The following 8 point defects in crystals that contain chromium were calculated with LAK in VASP, and the table reports their gap between filled and empty levels and maximum atomic spin moment. Structural relaxation was carried out beforehand with r2SCAN, and the resulting structures were used without further change.

| crystal | crystal structure | defect | gap between filled and empty levels (eV) | max. spin moment of an atom (μB) |
|---|---|---|---|---|
| CrF3 | R-3c | Zn-doped, cell of 32 atoms | 0.00 | 2.8 |
| CrClO | – | 12.5% N, sheet | 0.38 | 2.9 |
| Rb3Cr2Cl9 | P6_3/mmc | Br-doped, cell of 28 atoms | 2.59 | 2.9 |
| MgCr2S4 | spinel | 12.5% Pd | 0.05 | 3.1 |
| CrCuS2 | R3m | S-on-Cu antisite, cell of 28 atoms | 0.00 | 3.1 |
| CrGaO3 | R3c | 25% Ge | 0.00 | 3.2 |
| Cr2CdS4 | spinel | Fe-doped, cell of 28 atoms | 0.70 | 3.5 |
| ZrCrO3 | Pnma | 8.33% N | 0.00 | 3.6 |

Within this table, knowing the maximum atomic spin moment of a crystal gives little indication of its gap between filled and empty levels.